This section turns to 7 crystals of space group P1, whose effective electron mass, density and volume per atom were computed with r2SCAN as implemented in VASP 6.6.1 and are listed in the table that follows.

| crystal | electron mass (mₑ) | density (g/cm³) | volume per atom (Å³) |
|---|---|---|---|
| Na4MgZnSi2O8 | 0.444 | 3.04 | 12.5 |
| Mg3ZnCd2O6 | 0.275 | 4.80 | 13.2 |
| SiGeO4 | 0.585 | 2.54 | 18.0 |
| BeAg2SiS4 | 0.358 | 4.12 | 19.2 |
| Na6B2Se5S | 1.454 | 3.03 | 23.0 |
| Ga3In3As5P | 0.036 | 5.31 | 25.0 |
| MgIn2SnAs4 | 0.033 | 4.98 | 28.0 |

In most cases, a crystal whose density is higher than that of another has the smaller effective electron mass of the two, though some pairs depart from this pattern. An exception can be seen in Na6B2Se5S compared with SiGeO4, since Na6B2Se5S has a higher density (3.03 g/cm³ as opposed to 2.54 g/cm³) but a larger effective electron mass (1.454 mₑ as opposed to 0.585 mₑ). The largest effective electron mass in the table is found for Na6B2Se5S, namely 1.454 mₑ, and the smallest for MgIn2SnAs4, namely 0.033 mₑ. Na4MgZnSi2O8 and Na6B2Se5S share almost the same density (3.04 g/cm³ as against 3.03 g/cm³), and yet the effective electron mass of Na4MgZnSi2O8, 0.444 mₑ, stands clearly apart from the 1.454 mₑ of Na6B2Se5S.

The calculations do not indicate whether every crystal listed here can be made, and some of them are so far known only on paper.